**Computed formation energy and mean nearest-neighbour distance across crystals that contain titanium**

This table collects 13 crystals that contain titanium. Their formation energy and mean nearest-neighbour distance were calculated with SevenNet 0.13.0 at the SevenNet-0 level. Mean atomic masses are taken from the formulas and are not part of the calculated output.

| crystal | formation energy (eV/atom) | mean atomic mass (u) | mean nearest-neighbour distance (Å) |
|---|---|---|---|
| HfTi2Pb3O9 (Cmmm) | -2.4064 | 69.32 | 2.1137 |
| TiSi7C8 (P3m1) | -0.2769 | 21.28 | 1.9015 |
| LaYTi2S6 (Fm-3m) | -1.4478 | 51.59 | 2.4910 |
| Ti3SiO8 (C2/m) | -2.9164 | 24.97 | 1.8652 |
| Zr2HfTiSi4 (Pm) | -0.8674 | 65.14 | 2.5691 |
| TiNb2Co8W (P3m1) | -0.2018 | 74.08 | 2.4708 |
| HfTiPb2Se6 (Pmm2) | -0.8288 | 111.46 | 2.5795 |
| Ti3Sn (P6_3/mmc) | -0.3522 | 65.58 | 2.9090 |
| TiSnSe4 (Imma) | -0.7695 | 80.41 | 2.6051 |
| Sr2TiTaO6 (P4/mmm) | -3.0763 | 50.01 | 2.1696 |
| TiIn (Pmma) | -0.1459 | 81.34 | 2.9521 |
| Ti2AlGaO6 (R3) | -2.5956 | 28.84 | 1.9405 |
| LiTi2AlO6 (P4/mmm) | -2.2854 | 22.57 | 2.0547 |

As a rule of thumb for this set, the higher the mean atomic mass, the larger the mean nearest-neighbour distance, with some exceptions. One exception is HfTi2Pb3O9. Its mean atomic mass is higher than that of LaYTi2S6 (69.32 u against 51.59 u), yet its mean nearest-neighbour distance is smaller (2.1137 Å against 2.4910 Å). TiNb2Co8W and Zr2HfTiSi4 form another exception. The mean atomic mass of TiNb2Co8W is 74.08 u and that of Zr2HfTiSi4 is 65.14 u, so TiNb2Co8W has the higher mean atomic mass of the two. Its mean nearest-neighbour distance, however, is smaller: 2.4708 Å for TiNb2Co8W against 2.5691 Å for Zr2HfTiSi4. At the upper end of the mean nearest-neighbour distance range is TiIn, with 2.9521 Å. At the lower end is Ti3SiO8, with 1.8652 Å.